For 7 crystals of space group R3 that contain oxygen, the minimum direct gap, shear modulus and elastic constant C13 were calculated with PBEsol using VASP, and the results are collected below.

```
crystal    minimum direct gap (eV)  shear modulus (GPa)  C13 (GPa)
LaSc2BiO6                      3.0                64.32         72
Mg2TiGeO6                      3.3                90.08         92
Li2TaSbO6                      3.5               104.80         98
Cd2SiGeO6                      2.1                60.84        101
Li7NbO6                        4.1                58.75         65
Cd2GeSnO6                      0.8                79.73        109
In3BiO6                        2.3                52.53        102
```

As a rule, the minimum direct gap goes down as the elastic constant C13 goes up, though not in every case. Li2TaSbO6 does not fit this tendency. Its elastic constant C13 is higher than that of LaSc2BiO6 (98 GPa against 72 GPa), yet its minimum direct gap is larger (3.5 eV against 3.0 eV).